**Bulk modulus, Debye temperature, shear modulus and formation energy for a set of crystals of space group R-3**

Listed: bulk modulus, Debye temperature, shear modulus and formation energy of 13 crystals of space group R-3, computed with SevenNet-l3i5 in SevenNet.

| crystal | bulk modulus (GPa) | elastic Debye temperature (K) | shear modulus (GPa) | formation energy (eV/atom) |
|---|---|---|---|---|
| La3Pd2 | 44 | 78 | 3.64 | -0.674 |
| CoCu5Sn6 | 79 | 193 | 18.63 | -0.026 |
| Ba6Na2BiSbO12 | 77 | 324 | 38.44 | -2.180 |
| AlRuBi2O6 | 117 | 347 | 50.73 | -1.477 |
| ZnIn2SnO6 | 122 | 398 | 51.45 | -1.474 |
| GaIn3O6 | 122 | 420 | 57.60 | -1.601 |
| Y2CdSiO6 | 129 | 423 | 48.00 | -2.694 |
| Na2TaNbO6 | 129 | 450 | 54.51 | -2.529 |
| In2CdSiO6 | 143 | 460 | 65.05 | -1.684 |
| Na2TaSbO6 | 141 | 505 | 74.73 | -2.119 |
| ScAlIn2O6 | 147 | 552 | 81.21 | -2.323 |
| Al3InO6 | 170 | 700 | 99.41 | -2.535 |
| Al3GaO6 | 177 | 783 | 108.51 | -2.647 |

Of all entries, Al3GaO6 has the highest bulk modulus (177 GPa) and La3Pd2 the lowest (44 GPa). Where the bulk modulus is higher, the Debye temperature is usually higher as well.

The trend is not followed by CoCu5Sn6 and Ba6Na2BiSbO12. The bulk modulus of CoCu5Sn6 is higher (79 GPa, against 77 GPa for Ba6Na2BiSbO12), while the Debye temperature of CoCu5Sn6, at 193 K, is lower than the 324 K of Ba6Na2BiSbO12. The mean bulk modulus is 153 GPa for the 4 crystals that contain aluminium and 110 GPa for all others.